### The shear modulus and minimum optical phonon frequency of crystals of space group Cmmm as calculated

Calculations with MACE-MPA-0+D3(BJ) in MACE supply the shear modulus and minimum optical phonon frequency of 12 crystals of space group Cmmm, and the table collects the results.

```
crystal     shear modulus (GPa)  min. optical phonon at Γ (cm⁻¹)
TiSiO4                      158                              180
SiGe2SnO8                   134                              155
VAlO4                       115                             -218
SiGe2PbO8                   114                               97
HfGeO4                      105                              121
Ba3ZrHf2O9                   97                               80
ScTaO4                       89                               47
Ba2SrSn3O9                   86                               45
Ba3ZrSn2O9                   86                               78
GeTeO4                       60                             -140
ZrTeO4                       57                             -218
Ba2I2O                       10                               23
```

On the whole, the shear modulus and the minimum optical phonon frequency rise together: where the shear modulus is higher, the minimum optical phonon frequency is mostly higher too, with some exceptions. A counterexample is provided by VAlO4, whose shear modulus of 115 GPa is higher than the 86 GPa of Ba3ZrSn2O9, while its minimum optical phonon frequency (-218 cm⁻¹) is nevertheless lower than the 78 cm⁻¹ of Ba3ZrSn2O9. Averaged over the 3 crystals that contain silicon, the minimum optical phonon frequency comes to 144 cm⁻¹. The remaining crystals give a mean of -20 cm⁻¹.

The table lists phonon frequencies, and any negative value among them denotes an imaginary frequency. When such a value appears, the structure is not stable in the form considered.